Values of effective electron mass, Young's modulus and Debye temperature across crystals that contain chlorine

This table holds the effective electron mass, Young's modulus and Debye temperature for 8 crystals that contain chlorine. None of it is measured: the numbers were computed with PBEsol, using VASP.

```json
[
  {"crystal": "K2PdCl4", "structure": "P4/mmm", "electron mass (mₑ)": 0.99, "Young's modulus (GPa)": 20.8, "elastic Debye temperature (K)": 189},
  {"crystal": "CaClF", "structure": "P4/nmm", "electron mass (mₑ)": 0.63, "Young's modulus (GPa)": 77.1, "elastic Debye temperature (K)": 402},
  {"crystal": "Ba2NCl", "structure": "R-3m", "electron mass (mₑ)": 0.56, "Young's modulus (GPa)": 53.1, "elastic Debye temperature (K)": 224},
  {"crystal": "Sr2NCl", "structure": "R-3m", "electron mass (mₑ)": 0.53, "Young's modulus (GPa)": 80.2, "elastic Debye temperature (K)": 326},
  {"crystal": "Cs2TeBr3Cl3", "structure": "Fmm2", "electron mass (mₑ)": 0.49, "Young's modulus (GPa)": 15.8, "elastic Debye temperature (K)": 127},
  {"crystal": "SrCl2", "structure": "fluorite", "electron mass (mₑ)": 0.38, "Young's modulus (GPa)": 39.6, "elastic Debye temperature (K)": 239},
  {"crystal": "CdSn2Cl6", "structure": "P-31m", "electron mass (mₑ)": 0.37, "Young's modulus (GPa)": 25.4, "elastic Debye temperature (K)": 173},
  {"crystal": "Na4I3Cl", "structure": "Pm-3m", "electron mass (mₑ)": 0.29, "Young's modulus (GPa)": 25.1, "elastic Debye temperature (K)": 179}
]
```

No crystal in the table has a Debye temperature above that of CaClF (402 K) or below that of Cs2TeBr3Cl3 (127 K). Where the Debye temperature is higher, the Young's modulus is usually higher too. An exception to watch for is K2PdCl4. Its Debye temperature of 189 K is above the 173 K of CdSn2Cl6, and still its Young's modulus (20.8 GPa) is lower than that of CdSn2Cl6 (25.4 GPa).